This memo reports the formation energy, Debye temperature and elastic constant C44 of 12 crystals that contain molybdenum. All values were calculated with MACE-MPA-0 using MACE.

```
crystal            formation energy (eV/atom)  elastic Debye temperature (K)  C44 (GPa)
TaVMo (P3m1)                          -0.0539                            310         95
NiCuPtMo9 (P4mm)                       0.0595                            317         86
WMoN2 (P3m1)                          -0.1856                            324         41
Nb2WMo2 (I4/mmm)                      -0.0899                            364         55
AlFe2Mo (Heusler)                     -0.1977                            485        122
NbCo6Mo (P-6m2)                       -0.0898                            490         88
Ru2MoSi6 (I4/mmm)                     -0.3199                            508         96
TaMoC2 (P4/mmm)                       -0.2459                            601        148
TiMoN2 (R-3m)                         -0.9833                            618        142
WMoSi4 (P4/nmm)                       -0.4384                            671        169
TiNbMo2N4 (P3m1)                      -0.8280                            728        145
CrMo2N3 (P-3m1)                       -0.4194                            753        191
```

- The highest elastic constant C44 in the table belongs to CrMo2N3 (191 GPa). The lowest belongs to WMoN2 (41 GPa).
- As a rule, though not without exceptions, the crystals with the higher elastic constant C44 are also those with the higher Debye temperature.
- This does not hold for TaVMo and Nb2WMo2. The elastic constant C44 is 95 GPa for TaVMo and 55 GPa for Nb2WMo2, whereas the Debye temperature is 310 K for TaVMo and 364 K for Nb2WMo2, so that the Debye temperature of TaVMo is lower.
- For TaVMo and Ru2MoSi6, the elastic constant C44 differs only slightly (95 GPa against 96 GPa), whereas the Debye temperature differs markedly (310 K against 508 K).